# Films with (110) faces and their surface energy and mean nearest-neighbour distance

For 9 films with (110) faces, the table gives the surface energy and mean nearest-neighbour distance. The calculations used PET-OMat-S as implemented in UPET.

```
crystal,crystal structure,film,surface energy (J/m²),mean nearest-neighbour distance (Å)
InAgSe2(110),I-42d,4.3 Å,0.223,2.5612
In2Ni3Bi2(110),C2/m,8.0 Å,0.773,2.6221
ZrNbCN(110),P4/mmm,4.5 Å,1.316,2.1554
NiCuSi(110),half-Heusler,5.7 Å,1.363,2.3073
Ni2AuIr(110),Pmmm,4.3 Å,1.594,2.5378
TiCu(110),P4/nmm,8.8 Å,1.844,2.5589
Fe3Pd2Pt(110),P4/mmm,3.8 Å,1.905,2.5688
ZrTaSi4(110),F222,8.5 Å,2.073,2.5445
FeCo(110),CsCl type,7.9 Å,2.315,2.4151
```

The mean nearest-neighbour distance and the surface energy show no clear relation in this table. Of all entries, FeCo(110) has the highest surface energy (2.315 J/m²). InAgSe2(110) has the lowest (0.223 J/m²).